# Crystals of space group P4/mmm that contain cobalt and their computed formation energy and elastic constant C13

Here we have 7 crystals of space group P4/mmm that contain cobalt. Their formation energy and elastic constant C13 were computed with MACE-MPA-0, using MACE.

```
crystal    formation energy (eV/atom)  C13 (GPa)
V2CoAu                           0.04      135.2
Ti2AlCo                         -0.30      144.8
FeCoNi2                         -0.05      147.1
TiGaCo2                         -0.43      156.6
Al2Co6C                         -0.23      167.3
Mn5Co3Pt2                       -0.19      168.9
Nb2CoRu                         -0.11      179.1
```

At one end of the formation energy range we find V2CoAu with 0.04 eV/atom, and at the other end TiGaCo2 with -0.43 eV/atom. Knowing the elastic constant C13 of a crystal here tells you little about its formation energy.